Mean nearest-neighbour distance and minimum direct gap of films that contain oxygen

This table covers mean nearest-neighbour distance and minimum direct gap for 11 films that contain oxygen. The numbers come from calculations. They were run in VASP 6.6.1 with PBEsol.

| crystal | crystal structure | film | mean nearest-neighbour distance (Å) | minimum direct gap (eV) |
|---|---|---|---|---|
| Mg3ZnSn2O6(100) | – | 13 Å, Sn at the surface | 2.0870 | 2.27 |
| YNbO4(100) | P2_1 | 10.2 Å | 1.9872 | 2.72 |
| TiSnO4(010) | Cmmm | 10.0 Å | 1.9658 | 1.59 |
| ZrTiO4(100) | C2/m | 10.1 Å | 1.9631 | 2.13 |
| BaSnO2(010) | P2_1/c | 5.5 Å | 2.1829 | 2.63 |
| CeO2(111) | fluorite | 12.5 Å | 2.3152 | 1.98 |
| Ga2O3(10-11) | R-3c | 4.1 Å | 1.8058 | 2.35 |
| TeO2(101) | P4_32_12 | 8.1 Å | 1.9126 | 2.29 |
| ZrHfO4(010) | P2_1/m | 7.1 Å | 2.0063 | 3.56 |
| HfO2(010) | P2_1/c | 7.7 Å | 2.0008 | 1.95 |
| Na2Li8O5(111) | – | 13 Å, Na at the surface | 2.0059 | 0.17 |

Sort the crystals by mean nearest-neighbour distance. The minimum direct gap then shows no clear order. ZrHfO4(010) and HfO2(010) have nearly the same mean nearest-neighbour distance: 2.0063 Å and 2.0008 Å. Their minimum direct gap differs clearly: 3.56 eV and 1.95 eV.